Table of crystals of space group Cc that contain sulfur with lattice parameter b, band gap, lattice parameter c and mean nearest-neighbour distance

Below are lattice parameter b, band gap, lattice parameter c and mean nearest-neighbour distance for 6 crystals of space group Cc that contain sulfur. All numbers come from our own LDA calculations in SIESTA.

| crystal | b (Å) | band gap (eV) | c (Å) | mean nearest-neighbour distance (Å) |
|---|---|---|---|---|
| InAgSeS | 8.3507 | 0.164 | 7.09 | 2.4909 |
| ScAgSeS | 8.1033 | 1.525 | 7.07 | 2.4468 |
| GaAgSeS | 8.1703 | 0.682 | 6.68 | 2.3609 |
| AlAgSeS | 8.1311 | 1.611 | 6.65 | 2.3408 |
| Zn3SeS2 | 11.5219 | 1.972 | 6.64 | 2.3265 |
| GaCuSeS | 7.6291 | 0.702 | 6.55 | 2.2857 |

Among these crystals, InAgSeS shows the largest lattice parameter c (7.09 Å), while GaCuSeS shows the smallest (6.55 Å). The order by lattice parameter c and the order by mean nearest-neighbour distance match completely. We follow one element down its group while the rest stays fixed: AlAgSeS 6.65 Å, GaAgSeS 6.68 Å, InAgSeS 7.09 Å. The lattice parameter c grows at every step.

Measured band gaps are usually larger than those calculated with LDA.